Volume per atom and effective hole mass of crystals that contain selenium

The table below lists the volume per atom and effective hole mass of 13 crystals that contain selenium, all calculated with optB88-vdW in CP2K.

| crystal | volume per atom (Å³) | hole mass (mₑ) |
|---|---|---|
| CsLuCdSe3 (Cmcm) | 31.1 | 0.45 |
| CdSe (wurtzite) | 30.0 | 0.15 |
| CaLuScTe2Se2 (P2/m) | 29.2 | 0.28 |
| Hf4TeSe7 (Cm) | 26.6 | 0.25 |
| TiSeS (I2_12_12_1) | 26.5 | 0.85 |
| MgZnSe2 (P-4m2) | 25.5 | 0.32 |
| Hf3Se5S (R3) | 25.2 | 0.34 |
| Al2SeS (P6_3mc) | 23.7 | 0.52 |
| Hf3SeS5 (R3) | 22.5 | 0.69 |
| MoSe2 (R3m) | 21.5 | 0.99 |
| WMoSeS3 (P3m1) | 19.0 | 0.79 |
| LiTaSe2 (P6_3/mmc) | 18.4 | 0.78 |
| SeO2 (P4_12_12) | 14.7 | 9.03 |

SeO2 has the largest effective hole mass in the table at 9.03 mₑ, and CdSe the smallest at 0.15 mₑ. Crystals with a larger effective hole mass mostly have a smaller volume per atom, though not in every case.

CsLuCdSe3 and Hf4TeSe7 go against this. CsLuCdSe3 has the larger effective hole mass of the two (0.45 mₑ against 0.25 mₑ), yet its volume per atom is larger: 31.1 Å³ against 26.6 Å³. The same thing happens with TiSeS and Al2SeS. With 0.85 mₑ, TiSeS has the larger effective hole mass (against 0.52 mₑ for Al2SeS), but its volume per atom is larger: 26.5 Å³ against 23.7 Å³.